## Calculated Poisson's ratio, formation energy and bulk modulus for crystals of space group Cm that contain selenium

We run PET-MAD-S 1.6 calculations in UPET 0.3.1 on 9 crystals of space group Cm that contain selenium and collect their Poisson's ratio, formation energy and bulk modulus in the table below.

| crystal | Poisson's ratio | formation energy (eV/atom) | bulk modulus (GPa) |
|---|---|---|---|
| Cd2HgSeS2 | 0.38 | -0.61 | 54.26 |
| Hg10TeSe8S | 0.37 | -0.25 | 45.42 |
| Cd10TeSe8S | 0.36 | -0.74 | 47.35 |
| Mg6Te5Se | 0.33 | -1.14 | 37.26 |
| Zn3CdHgPbSe6 | 0.32 | -0.65 | 42.77 |
| Zn10TeSe8S | 0.29 | -0.85 | 60.07 |
| GeSnTeSe | 0.24 | -0.20 | 28.41 |
| Ge4Sn3Te6Se | 0.22 | -0.15 | 27.75 |
| Ge4Te3Se | 0.20 | -0.06 | 30.74 |

Of all these crystals, Ge4Te3Se shows the lowest Poisson's ratio at 0.20, while Cd2HgSeS2 reaches 0.38, the highest Poisson's ratio here. The table shows a clear tendency. Crystals whose bulk modulus is higher mostly have a Poisson's ratio that is higher too. One exception shows up with Zn10TeSe8S and Hg10TeSe8S: Zn10TeSe8S has the higher bulk modulus (60.07 GPa against 45.42 GPa), and still its Poisson's ratio is lower, 0.29 against 0.37.